# Calculated band gaps of crystals of three elements

For 11 crystals of three elements, the table gives the band gaps. These are calculated values, obtained with PBEsol in the unnamed plane-wave code. The mean atomic mass column is derived from the formula and is not a computed property.

```
crystal                    mean atomic mass (u)  band gap (eV)
Hg3S2F2 (I2_13)                          100.56           1.94
CrAgS2 (R3m)                              56.00           0.49
TaCuN2 (R-3m)                             68.13           0.38
ZrSnO3 (cubic perovskite)                 51.59           1.69
Ti3GeC2 (P6_3/mmc)                        40.04           0.00
YB2C2 (P4_2/mmc)                          26.91           0.00
CuMo7S16 (P1)                             52.01           0.00
Cr2AlB2 (Cmmm)                            30.52           0.00
CaZn2As2 (P-3m1)                          64.14           0.45
Ca3GeO (Imma)                             41.77           0.00
Rb2NiO2 (I4/mmm)                          52.33           0.92
```

By and large, the band gap and the mean atomic mass rise together here: where the band gap is larger, the mean atomic mass is usually higher too. Compare ZrSnO3 with TaCuN2. The band gap is 1.69 eV for ZrSnO3 and 0.38 eV for TaCuN2, so ZrSnO3 has the larger band gap. Even so, its mean atomic mass is lower: 51.59 u against 68.13 u. The same kind of exception appears for Rb2NiO2 and CaZn2As2. The band gap of Rb2NiO2 is larger (0.92 eV against 0.45 eV for CaZn2As2), and still its mean atomic mass is lower, with 52.33 u compared with 64.14 u.